Calculations with PBE in VASP give the density of states near the Fermi level, volume per atom and formation energy for the 10 crystals that contain palladium in the table below. The mean atomic mass is fixed by the composition, so it is given here without any calculation.

```
crystal	DOS within 0.2 eV of the Fermi level (states/eV per atom)	volume per atom (Å³)	mean atomic mass (u)	formation energy (eV/atom)
PdN2 (I4_1/amd)	0.873	12.702	44.8	1.8466
Cs2CuPdF6 (Fm-3m)	0.411	16.217	55.0	-1.9292
NiPdSi2 (P2_1)	0.320	13.083	55.3	-0.3399
Ni3PdSi2 (P-3m1)	0.553	11.902	56.4	-0.4976
Mn3CoNiPd (P4mm)	0.483	13.175	64.8	-0.0758
Ni2Pd4Ge3 (Amm2)	0.340	14.451	84.6	-0.3814
CaZrPd2Sn2 (R3m)	0.738	23.611	96.9	-0.6781
PdPt3Si4 (I4mm)	0.158	14.718	100.5	-0.5803
ZnCd2Ag4Pd (R-3m)	0.285	17.844	103.5	-0.0727
HgPd (P2_13)	0.428	18.783	153.5	-0.0832
```

Crystals with a higher mean atomic mass mostly have a larger volume per atom as well. Mn3CoNiPd and Cs2CuPdF6 go against the tendency. Although the mean atomic mass of Mn3CoNiPd is higher (64.8 u versus 55.0 u), its volume per atom is smaller than that of Cs2CuPdF6 (13.175 Å³ versus 16.217 Å³). The 4 crystals that contain nickel have a mean volume per atom of 13.153 Å³, the others one of 17.312 Å³. The volume per atom is largest for CaZrPd2Sn2, at 23.611 Å³, and smallest for Ni3PdSi2, at 11.902 Å³.